For 6 crystals of three elements, the formation energy, effective hole mass and volume per atom given here were computed with PBE+D3(BJ), using VASP.

| crystal | formation energy (eV/atom) | hole mass (mₑ) | volume per atom (Å³) |
|---|---|---|---|
| Br2Cl3F3 (Cm) | -0.5585 | 3.3 | 23.304 |
| AlB4N5 (Fmm2) | -0.7013 | 1.3 | 10.035 |
| W3Se2S4 (Cm) | -0.8124 | 0.7 | 18.238 |
| Zn2BrCl3 (P3m1) | -1.1297 | 0.8 | 22.150 |
| TiBr3Cl (C2) | -1.4579 | 1.0 | 28.123 |
| Rb2CdCl4 (I4/mmm) | -1.7292 | 0.8 | 31.511 |

The formation energy ranges from -1.7292 eV/atom for Rb2CdCl4 to -0.5585 eV/atom for Br2Cl3F3. Sorting the table by volume per atom shows the formation energy changing in the opposite direction in most cases, if not in all. Not every pair follows it, however. For Br2Cl3F3 the volume per atom is 23.304 Å³ and for W3Se2S4 it is 18.238 Å³, so Br2Cl3F3 has the larger volume per atom, but its formation energy of -0.5585 eV/atom is higher than the -0.8124 eV/atom found for W3Se2S4.